# Results for films with (110) faces that contain oxygen, surface energy, ionisation energy and mean nearest-neighbour distance

For 19 films with (110) faces that contain oxygen, surface energy, ionisation energy and mean nearest-neighbour distance were computed with PBE, using VASP 6.6.1, and are collected below.

\begin{tabular}{lrrrrr}
\hline
crystal & crystal structure & film & surface energy (J/m²) & ionisation energy (eV) & mean nearest-neighbour distance (Å) \\
\hline
ZnO(110) & zinc blende & 11.5 Å & 0.88 & 6.0 & 1.961 \\
ZnBeO2(110) & I-42d & 7.6 Å & 1.03 & 6.2 & 1.692 \\
Ba2YTaO6(110) & Fm-3m & 9.0 Å & 1.27 & 5.2 & 2.160 \\
MgCO3(110) & Pnma & 7.0 Å & 0.62 & 6.5 & 1.433 \\
MgZnO2(110) & P4/mmm & 8.6 Å & 0.72 & 4.6 & 2.133 \\
MgCdO2(110) & P4/mmm & 11.5 Å & 0.45 & 4.2 & 2.210 \\
HfSiO4(110) & F-43m & 11.7 Å & 1.54 & 5.5 & 1.679 \\
LiBO2(110) & I-42d & 6.0 Å & 0.70 & 6.4 & 1.536 \\
Ta2O5(110) & Cmmm & 7.4 Å & 0.53 & 6.7 & 1.886 \\
Zn3SO2(110) & Cmc2\_1 & 15.5 Å & 0.52 & 6.3 & 2.043 \\
Mg3Zn2O5(110) & I4/mmm & 8.6 Å & 0.75 & 5.0 & 2.119 \\
Lu2Si2O7(110) & C2/m & 10.7 Å & 0.94 & 6.5 & 1.742 \\
SiO2(110) & rutile & 12.0 Å & 1.04 & 8.0 & 1.740 \\
TiO2(110) & I4\_1/amd & 6.7 Å & 1.19 & 6.5 & 1.858 \\
Mg2SO(110) & P4/mmm & 4.9 Å & 0.09 & 5.7 & 2.201 \\
AgIO4(110) & I-42m & 11.1 Å & 0.06 & 6.9 & 1.897 \\
Ba2CaMoO6(110) & Fm-3m & 6.0 Å & 0.78 & 4.7 & 2.108 \\
Mg2ZnCdO4(110) & P4mm & 6.6 Å & 0.56 & 4.9 & 2.101 \\
Mg3ZnO4(110) & P4/mmm & 6.4 Å & 0.80 & 4.8 & 2.115 \\
\hline
\end{tabular}

Range of ionisation energy: from 4.2 eV for MgCdO2(110) up to 8.0 eV for SiO2(110). Set side by side, ionisation energy and mean nearest-neighbour distance mostly run against each other, a higher ionisation energy going with a smaller mean nearest-neighbour distance. An exception is AgIO4(110) against HfSiO4(110). Its ionisation energy is higher (6.9 eV against 5.5 eV), yet its mean nearest-neighbour distance is larger (1.897 Å against 1.679 Å). The ionisation energy of ZnBeO2(110) is 6.2 eV, close to the 6.3 eV of Zn3SO2(110), yet the mean nearest-neighbour distance is 1.692 Å for one and 2.043 Å for the other.